Table of volume per atom, effective electron mass and minimum direct gap for crystals of space group P-6m2

I used GPAW with r2SCAN to calculate the volume per atom, effective electron mass and minimum direct gap of 10 crystals of space group P-6m2. The table collects the results.

\begin{tabular}{lrrr}
\hline
crystal & volume per atom (Å³) & electron mass (mₑ) & minimum direct gap (eV) \\
\hline
RbSrCO3F & 16.5 & 0.57 & 4.795 \\
NaCdCO3F & 13.0 & 0.46 & 2.976 \\
Ca3ZnO4 & 15.3 & 0.41 & 2.841 \\
RbZnCO3F & 13.2 & 0.41 & 1.714 \\
Cs3IBr2 & 52.0 & 0.40 & 4.271 \\
BeAl2P2S & 18.7 & 0.36 & 1.347 \\
Ca2PBr & 31.7 & 0.32 & 1.783 \\
Mg2PCl & 22.6 & 0.32 & 1.716 \\
SrLi4CS & 17.8 & 0.28 & 1.269 \\
InAlN2 & 12.6 & 0.16 & 1.790 \\
\hline
\end{tabular}

Sorting the crystals by effective electron mass does not bring their volume per atom into any recognisable order. The volume per atom of Cs3IBr2, 52.0 Å³, is the largest in the table, and that of InAlN2, 12.6 Å³, is the smallest. A mean volume per atom of 14.5 Å³ is found for the 4 crystals that contain oxygen, against 25.9 Å³ for the remaining ones.